Lattice parameter b, Fermi velocity and mean nearest-neighbour distance for crystals of space group Pmmm

This table holds lattice parameter b, Fermi velocity and mean nearest-neighbour distance of 7 crystals of space group Pmmm, all worked out by calculation in SIESTA with revPBE.

```
crystal   b (Å)  mean Fermi velocity (×10⁵ m/s)  mean nearest-neighbour distance (Å)
SrCoSO     4.15                           2.939                               2.2800
SrNiSO     4.12                           2.831                               2.2870
SrCuSO     4.36                           4.729                               2.3825
TiAlCoNi   4.14                           3.031                               2.5339
TiAlCoCu   4.11                           3.158                               2.5487
TiAlCoIr   4.07                           3.469                               2.6194
TiAlCoPt   4.11                           3.153                               2.6471
```

As a rule, though with exceptions, a crystal with a larger mean nearest-neighbour distance here has a smaller lattice parameter b. SrCuSO goes against this. Its mean nearest-neighbour distance is larger than that of SrCoSO (2.3825 Å against 2.2800 Å), yet its lattice parameter b is larger (4.36 Å against 4.15 Å).